Calculated formation energy and mean nearest-neighbour distance for crystals of space group Amm2

Below are the formation energy and mean nearest-neighbour distance of 7 crystals of space group Amm2. They were calculated with CP2K 2026.2, using PBE. The mean atomic mass was not a result of the calculations. It followed directly from the formula.

| crystal | formation energy (eV/atom) | mean atomic mass (u) | mean nearest-neighbour distance (Å) |
|---|---|---|---|
| BaTiO3 | −3.1057 | 46.64 | 2.068 |
| ZrHfTiCN2 | −1.5388 | 59.60 | 2.225 |
| Ta2Nb3C2N3 | −0.8725 | 70.67 | 2.233 |
| Ni2Pd2Pt2Si3 | −0.5592 | 89.40 | 2.415 |
| Ca2GaAg | −0.3662 | 64.44 | 2.960 |
| VMoSi3Ge | −0.3603 | 50.63 | 2.611 |
| Si3Ge3SnC | 0.4019 | 54.11 | 2.251 |

Crystals with a larger mean nearest-neighbour distance mostly had a higher formation energy as well. One exception was Ca2GaAg: its mean nearest-neighbour distance was larger than that of Si3Ge3SnC (2.960 Å against 2.251 Å), yet its formation energy was lower (−0.3662 eV/atom against 0.4019 eV/atom).